# Table of change in volume per atom and distance to the site's neighbours for point defects in crystals that contain yttrium

I calculated the change in volume per atom and distance to the site's neighbours of 16 point defects in crystals that contain yttrium with MACE-MPA-0 in MACE, and the table below lists the results.

\begin{tabular}{lrrrr}
\hline
crystal & crystal structure & defect & change in volume (\%) & mean distance to neighbours (Å) \\
\hline
Ba2YCu3O8 & P4/mmm & 6.25\% S & 4.32 & 2.18 \\
Y2Sc2InN5 & R3m & Si-doped, cell of 30 atoms & 3.96 & 2.61 \\
YTaO4 & C2/m & 25\% Hf & 2.00 & 2.11 \\
YScAlInN4 & Cm & C-doped, cell of 32 atoms & 1.97 & 2.33 \\
LaYO3 & P3m1 & 11.1\% N & 1.80 & 2.32 \\
YRu3B2 & P6/mmm & 8.33\% P & 1.63 & 2.27 \\
YCuO2 & R-3m & S-doped, cell of 52 atoms & 1.51 & 2.03 \\
YSc4N5 & C2/m & 10\% C & 1.47 & 2.35 \\
La2YAlO6 & R-3 & 8.33\% N & 1.17 & 1.96 \\
YSi2 & I4\_1/amd & As-doped, cell of 30 atoms & 0.90 & 2.44 \\
YCo2 & cubic Laves & 6.25\% Sr & 0.83 & 3.08 \\
YAgAu4 & F-43m & Cd-doped, cell of 24 atoms & 0.72 & 2.77 \\
YCo2B2 & I4/mmm & Mn-doped, cell of 25 atoms & 0.43 & 2.02 \\
SrYCuSe3 & Cmcm & Zn-doped, cell of 36 atoms & 0.18 & 2.49 \\
Y2ZnNiO6 & R-3 & Al-doped, cell of 40 atoms & 0.10 & 1.92 \\
Th3Y & Cu3Au type & Hf-doped, cell of 32 atoms & -1.24 & 3.50 \\
\hline
\end{tabular}

As far as I can tell, the change in volume per atom and the distance to the site's neighbours vary independently in this table. Of all entries, Hf-doped Th3Y comes out with the largest distance to the site's neighbours (3.50 Å), while Al-doped Y2ZnNiO6 has the smallest (1.92 Å).